The following values of mean nearest-neighbour distance and density for 7 crystals of space group R3m that contain tellurium are calculated, not measured. The calculations used PET-MAD-S 1.6 as implemented in UPET. No calculation is needed for the mean atomic mass, which is determined by the formula.

| crystal | mean atomic mass (u) | mean nearest-neighbour distance (Å) | density (g/cm³) |
|---|---|---|---|
| Mg5Te3Se2 | 66 | 2.6746 | 3.6 |
| Zn5Te2Se2S | 77 | 2.4559 | 5.3 |
| Zn2TeSe | 84 | 2.5057 | 5.5 |
| Zn4Te3Se | 90 | 2.5719 | 5.5 |
| Cd2TeSe | 108 | 2.7067 | 5.6 |
| MgCd3HgTe5 | 120 | 2.8242 | 5.7 |
| Hg2TeSe | 152 | 2.7256 | 7.7 |

Hg2TeSe has the highest density in the table, at 7.7 g/cm³, while Mg5Te3Se2 has the lowest, at 3.6 g/cm³. On the whole, the mean atomic mass tends to be higher where the density is higher. Along the series Zn2TeSe 5.5 g/cm³, Cd2TeSe 5.6 g/cm³, Hg2TeSe 7.7 g/cm³, in which one element is replaced by the next down its group, the density rises at each step.